### Computed net spin moment per atom and maximum zone-centre phonon frequency without LO shift for a set of crystals of two elements

This table gives calculated net spin moment per atom and maximum zone-centre phonon frequency without LO shift for 10 crystals of two elements. The method is PBEsol, and the program is VASP.

| crystal | structure | net moment per atom (μB) | max. phonon at Γ, no LO shift (cm⁻¹) |
|---|---|---|---|
| Fe3Ag | Cu3Au type | 1.9 | 278.3 |
| LiFe3 | Cu3Au type | 1.4 | 556.4 |
| CoNi | CsCl type | 1.1 | 249.6 |
| PrN | rock salt | 0.9 | 263.7 |
| CrAl3 | Cu3Au type | 0.6 | 365.5 |
| NiPd | WC type | 0.5 | 262.4 |
| NiPd | Pmmn | 0.5 | 248.1 |
| NiPd | CsCl type | 0.5 | 226.1 |
| TiP | P6_3/mmc | 0.1 | 427.8 |
| MnCo | WC type | 0.0 | 322.6 |

For these crystals, the maximum zone-centre phonon frequency without LO shift and the net spin moment per atom appear unrelated. The net spin moment per atom ranges from 0.0 μB for MnCo to 1.9 μB for Fe3Ag.